In the table, 10 crystals that contain niobium are given with their formation energy and density, which were obtained from r2SCAN calculations in VASP.

| crystal | structure | formation energy (eV/atom) | density (g/cm³) |
|---|---|---|---|
| La3Y3TaNbO14 | P1 | −3.72 | 6.4 |
| Ba2NbBiO6 | P4/mmm | −2.60 | 7.1 |
| Nb2SbAsO10 | Pm | −2.02 | 5.0 |
| HfTiNb2N4 | P2/m | −1.59 | 9.1 |
| HfNb5N6 | Cmmm | −1.31 | 9.2 |
| ZrNb5N6 | Cmmm | −1.30 | 8.1 |
| HfTaNbC3 | P3m1 | −0.90 | 11.7 |
| Nb4C3N | Pm-3m | −0.71 | 7.7 |
| Ta2Nb4C3 | C2/m | −0.66 | 10.1 |
| NbMo3 | P2_1/m | 0.26 | 9.5 |

In general, the density is higher where the formation energy is higher. Nb4C3N and HfNb5N6 go against this. Although the formation energy of Nb4C3N (−0.71 eV/atom) is higher than that of HfNb5N6 (−1.31 eV/atom), a lower density is obtained for Nb4C3N: 7.7 g/cm³ against 9.2 g/cm³. The highest density in the table is found for HfTaNbC3 (11.7 g/cm³), the lowest for Nb2SbAsO10 (5.0 g/cm³).